# The band gap and mean nearest-neighbour distance of crystals that contain fluorine

The table below lists the band gap and mean nearest-neighbour distance of 11 crystals that contain fluorine, all calculated at the rVV10 level with the unnamed code.

| crystal | band gap (eV) | mean nearest-neighbour distance (Å) |
|---|---|---|
| C11F7 (C2/m) | 2.117 | 1.342 |
| AgF2 (Pbca) | 0.000 | 2.128 |
| AsH2C8SF3 (P-1) | 0.971 | 1.360 |
| ScNbPb2F6 (Amm2) | 0.000 | 2.309 |
| RbKAl2F8 (Cmmm) | 6.805 | 1.990 |
| CsLiCoF4 (P4/mmm) | 0.000 | 2.181 |
| CsLiZnF4 (P4/mmm) | 3.696 | 2.186 |
| CsCaLiF4 (P4/mmm) | 4.084 | 2.353 |
| CsLiCdF4 (P4/mmm) | 2.829 | 2.360 |
| CsF (rock salt) | 5.120 | 2.992 |
| ScNbSn2F6 (Amm2) | 0.000 | 2.233 |

One looks in vain here for a systematic link between the band gap and the mean nearest-neighbour distance.